**Calculated mean nearest-neighbour distance and density for crystals of space group R-3m**

Calculated values only: mean nearest-neighbour distance and density of 12 crystals of space group R-3m, obtained with UPET at the PET-OMAD-S level. Mean atomic masses come from the formulas, not from the calculations.

```
crystal	mean nearest-neighbour distance (Å)	mean atomic mass (u)	density (g/cm³)
AlBN2	1.8589	16.45	4.04
Sr3V2O8	1.8784	37.90	4.56
CoPdO2	1.9080	49.34	8.14
ZrTa2B6	2.0024	57.55	10.26
Zr2HfB6	2.0476	47.31	7.88
NaInO2	2.2671	42.45	5.65
Ca2HN	2.4435	23.79	2.53
NaCuCl2	2.5854	39.36	3.56
GaAlAs2	2.6310	61.64	5.55
Zr2AlRh4Pb	2.6355	103.53	10.45
NbW4	2.7386	165.65	17.16
SrPbCl4	2.9901	72.77	4.38
```

Of all entries, SrPbCl4 has the largest mean nearest-neighbour distance (2.9901 Å) and AlBN2 the smallest (1.8589 Å). Crystals with a higher mean atomic mass mostly have a larger mean nearest-neighbour distance as well, though not in every case. Not every pair fits. CoPdO2 has 49.34 u for the mean atomic mass and Ca2HN has 23.79 u, but the mean nearest-neighbour distance of CoPdO2 (1.9080 Å) is smaller than that of Ca2HN (2.4435 Å).